## Films with (10-10) faces and their band gap, ionisation energy and electron affinity

The table that follows gathers 9 films with (10-10) faces together with their band gap, ionisation energy and electron affinity. The values are not measured but calculated, with SCAN as implemented in VASP. Before these calculations, I relaxed the structures with a different method, PBEsol.

```
crystal	crystal structure	film	band gap (eV)	ionisation energy (eV)	electron affinity (eV)
LiIO3(10-10)	P6_3	9.4 Å	4.230	6.8	2.6
AlN(10-10)	wurtzite	13.5 Å	3.136	5.9	2.7
ScAl5SeC3S2(10-10)	–	10 Å, Sc at the surface	1.806	3.5	1.7
SiC(10-10)	P6_3mc	10.7 Å, H-capped	2.948	5.2	2.3
Ge(10-10)	P6_3/mmc	13.9 Å, H-capped	0.624	4.4	3.7
Al6SbAs5(10-10)	P31m	18.3 Å	1.565	5.4	3.8
SiGe(10-10)	wurtzite	10.2 Å, H-capped	1.052	4.6	3.6
AlSb(10-10)	wurtzite	7.5 Å	1.261	5.1	3.8
AlAs(10-10)	wurtzite	17.4 Å	1.829	5.6	3.8
```

By and large, ionisation energy and band gap move in the same direction in this table. A counterexample: SiGe(10-10) (ionisation energy 4.6 eV, band gap 1.052 eV) and ScAl5SeC3S2(10-10) (ionisation energy 3.5 eV, band gap 1.806 eV). The ionisation energy of SiGe(10-10) is higher, yet its band gap is smaller. No crystal in the table exceeds LiIO3(10-10) in band gap (4.230 eV), and none falls below Ge(10-10) (0.624 eV). SiC(10-10) and AlSb(10-10) have nearly the same ionisation energy, 5.2 eV and 5.1 eV, but clearly different band gaps: 2.948 eV and 1.261 eV.